## Crystals of space group P6/mmm: elastic constants C12

What follows is a table of 6 crystals of space group P6/mmm. The elastic constants C12 in it were calculated at the HSE06 level with the unnamed plane-wave code. The mean atomic mass isn't a calculated result. It follows directly from the chemical formula.

| crystal | mean atomic mass (u) | C12 (GPa) |
|---|---|---|
| CdRe3Ge2 | 136 | 158.4 |
| IrSn | 155 | 138.0 |
| Cu2Mo | 74 | 132.9 |
| CoSn | 89 | 106.3 |
| TaCu2 | 103 | 102.1 |
| TiCu2 | 58 | 94.0 |

If you sort by elastic constant C12, CdRe3Ge2 comes out on top with 158.4 GPa and TiCu2 at the bottom with 94.0 GPa. There is a general tendency for the mean atomic mass to be higher when the elastic constant C12 is higher, but it is a tendency, not a strict rule.

Cu2Mo and TaCu2 go against the trend. The elastic constant C12 is higher for Cu2Mo (132.9 GPa versus 102.1 GPa), but the mean atomic mass of Cu2Mo (74 u) is lower than that of TaCu2 (103 u). Among the 3 crystals that contain copper, the mean elastic constant C12 is 109.7 GPa. The remaining crystals give 134.2 GPa.